Debye temperature and mean nearest-neighbour distance: results for crystals that contain phosphorus

For 16 crystals that contain phosphorus, Debye temperature and mean nearest-neighbour distance were calculated with GFN1-xTB using tblite 0.8.0. The results are listed below.

| crystal | elastic Debye temperature (K) | mean nearest-neighbour distance (Å) |
|---|---|---|
| InP (NiAs type) | 321.1 | 2.7444 |
| In2AsP (Pmm2) | 211.8 | 2.5981 |
| In7AsP6 (Cm) | 247.3 | 2.5855 |
| Al2AsP (P-6m2) | 354.8 | 2.5558 |
| Al2In3As3P2 (R3m) | 234.4 | 2.4758 |
| Ga2In3P5 (Imm2) | 311.2 | 2.4700 |
| In4AsP2N (R3m) | 203.0 | 2.4595 |
| AlGa2In2AsP4 (Cm) | 319.0 | 2.4255 |
| Al3Ga2As4P (Imm2) | 322.9 | 2.4211 |
| Al5InP6 (Cm) | 414.4 | 2.4115 |
| AlP (wurtzite) | 484.8 | 2.4067 |
| Al4GaP5 (I-4) | 447.4 | 2.4048 |
| Al5AsP4 (I-4m2) | 446.6 | 2.3985 |
| Al5AsP4 (Cm) | 448.6 | 2.3937 |
| Al2AsP (P3m1) | 390.3 | 2.3879 |
| Ga6BiPO14 (R3m) | 354.9 | 1.8117 |

In most pairs of crystals, the one with the higher Debye temperature has the smaller mean nearest-neighbour distance. An exception: InP has a Debye temperature of 321.1 K against 203.0 K for In4AsP2N, so the higher value, but a mean nearest-neighbour distance of 2.7444 Å against 2.4595 Å, which is larger. Another exception: AlP has a higher Debye temperature than Ga6BiPO14 (484.8 K versus 354.9 K), while its mean nearest-neighbour distance is larger (2.4067 Å versus 1.8117 Å). Of all entries, InP shows the largest mean nearest-neighbour distance and Ga6BiPO14 the smallest: 2.7444 Å against 1.8117 Å.